Below are the density of states near the Fermi level and work function for 19 films with (110) faces. I computed every value with r2SCAN in GPAW 26.7.0.

\begin{tabular}{lrrrr}
\hline
crystal & crystal structure & film & DOS within 0.2 eV of the Fermi level (states/eV per atom) & work function (eV) \\
\hline
HfTiN2(110) & P4/mmm & 4.4 Å & 0.515 & 2.62 \\
ScS(110) & rock salt & 3.6 Å & 0.914 & 3.01 \\
HfAl(110) & Cmcm & 9.3 Å & 0.826 & 3.11 \\
LiAg(110) & CsCl type & 8.9 Å & 0.294 & 3.37 \\
LiHg(110) & CsCl type & 9.2 Å & 0.358 & 3.54 \\
TiNbC2(110) & P4/mmm & 8.8 Å & 0.243 & 3.83 \\
TaW(110) & Cmme & 9.2 Å & 0.949 & 4.01 \\
TaC(110) & – & 8 Å, Ta at the surface & 0.269 & 4.18 \\
WSi2(110) & I4/mmm & 6.8 Å & 0.691 & 4.31 \\
TiRu(110) & CsCl type & 10.8 Å & 0.621 & 4.56 \\
WMo(110) & CsCl type & 4.4 Å & 0.966 & 4.56 \\
TiTaRu2(110) & P4/mmm & 6.5 Å & 0.735 & 4.62 \\
TiAu4(110) & I4/m & 4.6 Å & 0.773 & 4.66 \\
Ta3W2C5(110) & – & 8 Å, W at the surface & 0.528 & 4.71 \\
NiSi(110) & P4/mmm & 9.2 Å & 0.477 & 4.81 \\
CdO(110) & rock salt & 5.0 Å & 0.263 & 4.87 \\
FeSi(110) & CsCl type & 13.5 Å & 0.295 & 4.96 \\
AuW(110) & CsCl type & 18.1 Å & 0.969 & 5.05 \\
RhO2(110) & rutile & 12.7 Å & 0.701 & 6.65 \\
\hline
\end{tabular}

There is no clear trend linking the work function to the density of states near the Fermi level across these rows. I split the table: the 5 crystals that contain tungsten average 0.821 states/eV per atom in density of states near the Fermi level, the remaining ones 0.520 states/eV per atom. The work function hardly separates FeSi(110) from AuW(110) (4.96 eV against 5.05 eV), while the density of states near the Fermi level does: 0.295 states/eV per atom against 0.969 states/eV per atom. The density of states near the Fermi level of AuW(110), 0.969 states/eV per atom, is the highest density of states near the Fermi level here, while that of TiNbC2(110), 0.243 states/eV per atom, is the lowest density of states near the Fermi level.